# Calculated extinction coefficient at 193 nm, median optical transition energy and onset of strong absorption for crystals of four elements

For 10 crystals of four elements, extinction coefficient at 193 nm, median optical transition energy and onset of strong absorption were calculated with r2SCAN (shifted to the evGW@r2SCAN gap) using VASP and are tabulated below. Mean atomic masses follow from the formulas, not from the calculations.

\begin{tabular}{lrrrrr}
\hline
crystal & structure & extinction coefficient at 193 nm & median optical transition energy (eV) & onset of absorption above 10 per μm (eV) & mean atomic mass (u) \\
\hline
MgBe3Ge4P8 & C2 & 2.94 & 5.4 & 3.062 & 36.9 \\
MgBeGe2P4 & I-4 & 2.77 & 5.3 & 2.879 & 37.8 \\
Mg3BeGe4P8 & C2 & 2.65 & 5.4 & 2.996 & 38.8 \\
ZrSnPb2O6 & P4/mmm & 1.76 & 6.8 & 4.150 & 72.0 \\
TaAlPb2O6 & P4/mmm & 1.49 & 8.2 & 5.089 & 71.8 \\
HfSnPb2O6 & P4/mmm & 1.39 & 7.0 & 4.204 & 80.8 \\
Ba2HfTiO6 & Fm-3m & 1.27 & 10.3 & 5.216 & 59.7 \\
Mg3ZnSe2S2 & Pm & 0.57 & 8.6 & 5.466 & 45.0 \\
Mg3ZnSe2S2 & Cmm2 & 0.56 & 8.6 & 5.410 & 45.0 \\
Li8GeSnO8 & Amm2 & 0.00 & 13.6 & 7.121 & 20.8 \\
\hline
\end{tabular}

At 7.121 eV, the onset of strong absorption of Li8GeSnO8 is the highest onset of strong absorption in the table. At 2.879 eV, that of MgBeGe2P4 is the lowest onset of strong absorption. Median optical transition energy and onset of strong absorption tend to rise together. The trend does not hold for Ba2HfTiO6 and Mg3ZnSe2S2 (Pm). Ba2HfTiO6 has the higher median optical transition energy, 10.3 eV against 8.6 eV, but its onset of strong absorption is lower, 5.216 eV against 5.466 eV.